Table of volume per atom, elastic constant C11 and bulk modulus for crystals of space group Pm-3m

Calculations with SevenNet-l3i5 in SevenNet gave the volume per atom, elastic constant C11 and bulk modulus of 8 crystals of space group Pm-3m, which are collected in the table below.

| crystal | volume per atom (Å³) | C11 (GPa) | bulk modulus (GPa) |
|---|---|---|---|
| Ti3AlN4 | 9.4 | 492.33 | 285 |
| Cr3InN4 | 10.2 | 351.12 | 206 |
| Hf3CrN4 | 11.2 | 434.65 | 239 |
| Zr3NbN4 | 12.0 | 482.75 | 252 |
| Ca3BiN | 23.8 | 101.19 | 54 |
| Te3Se5 | 26.2 | 76.04 | 71 |
| Sb | 30.0 | 107.38 | 53 |
| Bi | 35.2 | 93.39 | 50 |

The largest volume per atom in the table was that of Bi (35.2 Å³), and the smallest was that of Ti3AlN4 (9.4 Å³). The table showed a tendency for the volume per atom to be smaller in crystals where the bulk modulus was higher. This tendency did not hold for Zr3NbN4 and Cr3InN4. Although Zr3NbN4 had the higher bulk modulus (252 GPa against 206 GPa), its volume per atom of 12.0 Å³ was larger than the 10.2 Å³ of Cr3InN4. For the 5 crystals in the table that contain nitrogen, the volume per atom averaged 13.3 Å³. The remaining crystals averaged 30.5 Å³.